Maximum zone-centre phonon frequency without LO shift, electronic permittivity and static permittivity for crystals of space group I-42d

Calculated maximum zone-centre phonon frequency without LO shift, electronic permittivity and static permittivity for 15 crystals of space group I-42d are given in the table. The calculations used r2SCAN as implemented in the unnamed code.

\begin{tabular}{lrrr}
\hline
crystal & max. phonon at Γ, no LO shift (cm⁻¹) & electronic relative permittivity & static relative permittivity \\
\hline
SiO2 & 1131 & 2.15 & 4 \\
LiAlO2 & 773 & 2.68 & 6 \\
NaAlS2 & 451 & 3.76 & 7 \\
LiYS2 & 323 & 4.03 & 7 \\
NaGaS2 & 375 & 4.27 & 8 \\
HfSe2 & 241 & 5.22 & 7 \\
AlAgS2 & 441 & 5.26 & 8 \\
GeS2 & 404 & 5.31 & 8 \\
AgPN2 & 1099 & 5.52 & 11 \\
Zn2SeS & 312 & 5.91 & 9 \\
AlCuS2 & 442 & 6.00 & 8 \\
AlAgSe2 & 360 & 6.10 & 8 \\
Si2PbN4 & 927 & 6.63 & 15 \\
Zn2TeSe & 209 & 7.21 & 10 \\
CuBS2 & 653 & 7.78 & 9 \\
\hline
\end{tabular}

The electronic permittivity and the maximum zone-centre phonon frequency without LO shift vary largely independently of each other in these data. Of the crystals listed, SiO2 has the highest maximum zone-centre phonon frequency without LO shift, at 1131 cm⁻¹, while Zn2TeSe has the lowest, at 209 cm⁻¹. For the 4 crystals that contain selenium, the maximum zone-centre phonon frequency without LO shift averages 280 cm⁻¹. The remaining crystals average 638 cm⁻¹.